The substitution energy, distance to the site's neighbours and change in volume per atom of point defects in crystals that contain antimony, calculated

Listed below are 14 point defects in crystals that contain antimony with their substitution energy, distance to the site's neighbours and change in volume per atom. All values were calculated with r2SCAN+D3(BJ), using the unnamed plane-wave code.

```
crystal       crystal structure                                                                defect  substitution energy (eV)  mean distance to neighbours (Å)  change in volume (%)
Mg3BiSb                    P3m1  Li-doped, −0.8% biaxial strain in the (0001) plane, cell of 30 atoms                     −0.06                            3.128                  −0.2
K2TaSbO6                  Fm-3m                                             F-doped, cell of 40 atoms                      0.67                            2.118                   2.5
Sb2AsS2                    C2/m                                            Al-doped, cell of 30 atoms                      0.68                            2.514                  −0.6
BiSb3Te5Se                  R3m                                             P-doped, cell of 40 atoms                      1.23                            2.675                  −1.6
Sb8Se3                     R-3m                                             S-doped, cell of 33 atoms                      0.01                            2.710                  −0.6
SbAs3Te6                 P2_1/m                                             P-doped, cell of 40 atoms                      0.42                            2.788                  −0.2
Sb2Te2Se                   R-3m                                            Si-doped, cell of 35 atoms                      2.03                            2.672                  −2.3
InSbS                      C2/m                                            Te-doped, cell of 36 atoms                      0.70                            2.857                   1.8
Mg2InSbN4                Pmn2_1                                            Bi-doped, cell of 32 atoms                      2.03                            2.107                   1.2
Sb2S3                      Pnma                                            Pb-doped, cell of 40 atoms                      0.12                            2.804                   0.0
Sb2TeSe2                    R3m                                            Pb-doped, cell of 35 atoms                     −0.49                            3.043                   0.4
Bi3Sb3Te5Se4                 P1                                            As-doped, cell of 30 atoms                      1.14                            2.804                  −1.5
InSb3Te6                    R3m                                            Cl-doped, cell of 40 atoms                     −0.48                            2.967                   0.1
GaSb                zinc blende                                            Rh-doped, cell of 32 atoms                      1.39                            2.553                  −0.6
```

Crystals with a higher substitution energy mostly have a smaller distance to the site's neighbours. P-doped BiSb3Te5Se goes against this. Its substitution energy is higher than that of F-doped K2TaSbO6 (1.23 eV against 0.67 eV), yet its distance to the site's neighbours is larger (2.675 Å against 2.118 Å).

Only neutral defects are considered. Atoms added or removed are exchanged with the pure elements.